**Calculated surface energy and mean nearest-neighbour distance for films that contain titanium**

The table below gives the surface energy and mean nearest-neighbour distance of 7 films that contain titanium, calculated with SevenNet-l3i5 in SevenNet 0.13.0.

```
crystal         crystal structure    film  surface energy (J/m²)  mean nearest-neighbour distance (Å)
Sc2TiSiO7(010)                 Cm  13.0 Å                    1.2                               1.7891
TiAlCoCu(110)                Pmm2   4.4 Å                    1.5                               2.3748
TiGeO4(010)                  Cmmm  13.0 Å                    0.7                               1.8820
TiTaAl4(010)                 Amm2   7.7 Å                    1.7                               2.7520
TiO2(100)                P4_2/mnm  11.5 Å                    0.7                               1.8858
TiCo(110)               CsCl type   4.2 Å                    1.5                               2.4754
TiMo(100)                    Cmmm   9.5 Å                    2.1                               2.6539
```

On the whole, surface energy and mean nearest-neighbour distance move in the same direction here. Crystals with a higher surface energy mostly show a larger mean nearest-neighbour distance. A counterexample is Sc2TiSiO7(010), which has a higher surface energy than TiO2(100) (1.2 J/m² against 0.7 J/m²) and still a mean nearest-neighbour distance that is smaller (1.7891 Å against 1.8858 Å). Of all the crystals listed, TiTaAl4(010) has the largest mean nearest-neighbour distance (2.7520 Å) and Sc2TiSiO7(010) the smallest (1.7891 Å).